Band gap, lattice parameter c and elastic constant C11 of crystals of space group R-3m that contain nitrogen

Calculations with PBEsol, run in GPAW 26.7.0, supplied the band gap, lattice parameter c and elastic constant C11 of the 9 crystals of space group R-3m that contain nitrogen collected in the table below.

| crystal | band gap (eV) | c (Å) | C11 (GPa) |
|---|---|---|---|
| ZrCdN2 | 1.678 | 15.993 | 391.7 |
| MgPbN2 | 0.264 | 15.837 | 308.5 |
| ZrHfN2 | 0.000 | 15.729 | 490.8 |
| MgSnN2 | 1.950 | 15.478 | 391.4 |
| NaN3 | 4.019 | 15.238 | 36.1 |
| ZrTiN2 | 0.000 | 15.148 | 485.7 |
| ZnGeN2 | 0.740 | 15.046 | 459.5 |
| MgGeN2 | 2.368 | 14.928 | 468.4 |
| ZrVN2 | 0.000 | 14.661 | 490.2 |

There is a general trend linking the two properties. Crystals whose elastic constant C11 is higher mostly have a band gap that is smaller. The trend does not always hold. MgGeN2 has a higher elastic constant C11 than MgPbN2 (468.4 GPa against 308.5 GPa), yet its band gap is larger: 2.368 eV compared with 0.264 eV. Going down the group for one element while the rest stays fixed pushes the elastic constant C11 downwards without interruption: MgGeN2 468.4 GPa, MgSnN2 391.4 GPa, MgPbN2 308.5 GPa.